Crystals that contain zirconium compared by formation energy and density of states near the Fermi level

For 13 crystals that contain zirconium, the table gives the formation energy and density of states near the Fermi level that PBEsol calculations in SIESTA yield. The mean atomic mass in the table follows from the formula rather than from the calculations.

```
crystal      structure  mean atomic mass (u)  formation energy (eV/atom)  DOS within 0.2 eV of the Fermi level (states/eV per atom)
ZrN          rock salt                 52.62                       -2.18                                                      0.319
ZrTiN2            Pmmn                 41.78                       -2.13                                                      0.368
Zr2CN             R-3m                 52.12                       -1.61                                                      0.265
ZrTiN           Pmn2_1                 51.03                       -1.53                                                      0.506
ZrTi2C3         I4/mmm                 37.17                       -0.90                                                      0.140
Zr2V2C3N          R-3m                 41.80                       -0.86                                                      0.526
ZrSnSe4           Cmmm                 87.64                       -0.69                                                      0.242
ZrTaMoSi6           P2                 59.63                       -0.59                                                      0.287
Zr2TiTaSi4        Pmm2                 65.45                       -0.56                                                      0.434
Zr2Pd           I4/mmm                 96.29                       -0.50                                                      0.689
Zr3Se           P6_322                 88.16                       -0.41                                                      0.695
Zr3Cd       Cu3Au type                 96.52                       -0.12                                                      0.907
ZrCu         CsCl type                 77.39                       -0.10                                                      1.337
```

When we move to crystals whose formation energy is higher, the mean atomic mass mostly becomes higher too. ZrTi2C3 runs against this tendency: its formation energy is higher than that of ZrN (-0.90 eV/atom against -2.18 eV/atom), yet its mean atomic mass is lower (37.17 u against 52.62 u).